Results for density and volume per atom of crystals that contain silicon

The following table gives the calculated density and volume per atom of 10 crystals that contain silicon. The calculations were carried out with MACE-MPA-0 in MACE 0.3.16. Unlike the other quantities, the mean atomic mass follows from the formula and is not a calculated result.

| crystal | mean atomic mass (u) | density (g/cm³) | volume per atom (Å³) |
|---|---|---|---|
| Na2Zn2SiSe (P4mm) | 47.3 | 3.739 | 21.0 |
| Si2Ge3C (P3m1) | 47.7 | 4.307 | 18.4 |
| V2CoRuSi2 (Pmn2_1) | 53.0 | 6.816 | 12.9 |
| SiPbO3 (R32) | 56.7 | 7.894 | 11.9 |
| YSi (Cmcm) | 58.5 | 4.472 | 21.7 |
| Co3Pd2RuSi3 (Amm2) | 63.9 | 8.592 | 12.3 |
| SiGe6 (C2/m) | 66.3 | 4.816 | 22.8 |
| CeFeSi (P4/nmm) | 74.7 | 6.887 | 18.0 |
| Zr3Si (P4_2/n) | 75.4 | 6.120 | 20.5 |
| TaSi2 (P6_422) | 79.0 | 9.076 | 14.5 |

The volume per atom tends to be smaller where the density is higher. Comparison of SiGe6 with Na2Zn2SiSe shows a departure from this pattern. The density of SiGe6 is higher (4.816 g/cm³ compared with 3.739 g/cm³), whereas its volume per atom is larger (22.8 Å³ compared with 21.0 Å³). Despite the larger volume per atom of SiGe6, its density exceeds that of Na2Zn2SiSe. This follows wholly from the heavier atoms of SiGe6, whose mean atomic mass is 66.3 u, compared with 47.3 u for Na2Zn2SiSe. A further exception is provided by TaSi2 and SiPbO3. The higher density is found for TaSi2 (9.076 g/cm³ against 7.894 g/cm³), yet its volume per atom of 14.5 Å³ is larger than the 11.9 Å³ obtained for SiPbO3. The atoms of TaSi2 are heavier on average than those of SiPbO3, with a mean atomic mass of 79.0 u compared with 56.7 u. This is sufficient to make TaSi2 the denser of the two, even though its volume per atom is the larger. Of all entries, the volume per atom of SiGe6 is the largest, with 22.8 Å³. The volume per atom of SiPbO3 is the smallest, with 11.9 Å³.